# Computed mean nearest-neighbour distance and formation energy in crystals of space group Pmn2_1 that contain oxygen

We calculated the mean nearest-neighbour distance and formation energy of 12 crystals of space group Pmn2_1 that contain oxygen with PBEsol in the unnamed plane-wave code and give the results in the table.

| crystal | mean nearest-neighbour distance (Å) | formation energy (eV/atom) |
|---|---|---|
| Li3AsO4 | 1.795 | −1.97 |
| VWO5 | 1.792 | −2.24 |
| PbSO4 | 1.650 | −1.52 |
| VCrO4 | 1.869 | −2.15 |
| TaCrO4 | 1.908 | −2.35 |
| NbCrO4 | 1.913 | −2.27 |
| CuSO4 | 1.573 | −1.07 |
| TiGeO4 | 1.902 | −2.43 |
| TaNbO5 | 1.879 | −2.79 |
| ScTiO3 | 2.057 | −3.24 |
| MgCoO2 | 1.928 | −1.57 |
| YSc3O6 | 2.119 | −3.47 |

The mean nearest-neighbour distance is largest for YSc3O6 (2.119 Å) and smallest for CuSO4 (1.573 Å). In most cases a crystal whose mean nearest-neighbour distance is larger than another's has a formation energy that is lower. One case against the tendency: MgCoO2 has a mean nearest-neighbour distance of 1.928 Å and TaNbO5 one of 1.879 Å, but the formation energy of MgCoO2 (−1.57 eV/atom) is higher than that of TaNbO5 (−2.79 eV/atom).